**Fluorine interstitials, with calculated maximum atomic spin moment and gap between filled and empty levels**

The table listed the maximum atomic spin moment and gap between filled and empty levels of 9 fluorine interstitials, calculated with HSE06@PBE in GPAW. The crystal structures had been relaxed beforehand with PBEsol.

| crystal | crystal structure | defect | max. spin moment of an atom (μB) | gap between filled and empty levels (eV) |
|---|---|---|---|---|
| GeSnO4 | Cmmm | F interstitial, cell of 25 atoms | 0.425 | 3.04 |
| ZnWO4 | P2/c | F interstitial, cell of 25 atoms | 0.417 | 2.84 |
| MgO | rock salt | F interstitial, cell of 33 atoms | 0.411 | 3.48 |
| BeO | wurtzite | F interstitial, cell of 37 atoms | 0.369 | 3.33 |
| LiAlO2 | R-3m | F interstitial, −0.75% biaxial strain in the (0001) plane, cell of 29 atoms | 0.320 | 3.37 |
| BaPbF6 | R-3m | F interstitial, +1.6% biaxial strain in the (0001) plane, cell of 25 atoms | 0.292 | 1.37 |
| SnO2 | P4_2/mnm | F interstitial, cell of 25 atoms | 0.280 | 1.84 |
| PbClF | Pmmn | F interstitial, −2% biaxial strain in the (100) plane, cell of 25 atoms | 0.260 | 0.76 |
| Zr3HfS8 | P1 | F interstitial, cell of 25 atoms | 0.155 | 0.79 |

The largest gap between filled and empty levels was calculated for the F interstitial in MgO, at 3.48 eV, and the smallest gap between filled and empty levels for the F interstitial in PbClF, at 0.76 eV. A larger maximum atomic spin moment mostly went together with a larger gap between filled and empty levels.

The tendency did not hold for the F interstitial in ZnWO4 and the F interstitial in LiAlO2. With a larger maximum atomic spin moment (0.417 μB against 0.320 μB), the F interstitial in ZnWO4 nevertheless had the smaller gap between filled and empty levels of the two (2.84 eV against 3.37 eV). Averaged over the 6 crystals that contain oxygen, the gap between filled and empty levels was 2.98 eV, and over the rest 0.97 eV.